For 14 crystals that contain scandium, I calculated the elastic constant C11, volume per atom and elastic constant C12 with rigid-ion Morse in LAMMPS, and the results are in the table below.

```
crystal	structure	C11 (GPa)	volume per atom (Å³)	C12 (GPa)
ScAlO3	R3c	408.3	10.04	170.7
Sc2ZnSnO6	P-6m2	108.8	12.30	321.8
CuScO2	R-3m	226.5	12.72	69.2
MgSc2O4	R3m	264.7	12.53	197.7
MgSc4ZnO8	F-43m	241.8	11.93	123.5
Sc2CoSnO6	P-6m2	103.0	12.41	317.3
SrSc2TiO6	R3	270.2	12.53	121.2
CaSc2ZrO6	R3	295.8	12.63	141.0
ScAl3O6	R3	441.9	9.22	183.0
Sc2Ti2O7	Fd-3m	384.7	11.09	83.5
Sc2Sn2O7	Fd-3m	342.9	12.17	64.5
GdScO3	P-3m1	180.7	13.14	180.1
LiScO2	P4_12_12	85.8	13.51	74.9
Mg2Sc3AlO8	R-3m	272.8	11.41	124.8
```

On the whole, the elastic constant C11 falls as the volume per atom rises in this table. CaSc2ZrO6 doesn't follow this. Its volume per atom is larger than that of Sc2ZnSnO6 (12.63 Å³ against 12.30 Å³), yet its elastic constant C11, 295.8 GPa, is higher than the 108.8 GPa of Sc2ZnSnO6.

Taking the 3 crystals that contain aluminium, the mean volume per atom is 10.22 Å³, against 12.45 Å³ for the rest. In terms of volume per atom, the range runs from 9.22 Å³ for ScAl3O6 up to 13.51 Å³ for LiScO2. For Sc2ZnSnO6 and Sc2Sn2O7, a similar volume per atom (12.30 Å³, 12.17 Å³) goes with a clearly different elastic constant C11 (108.8 GPa, 342.9 GPa).

One caveat: calculations like these can't show that every crystal here can be made, and some exist only on paper.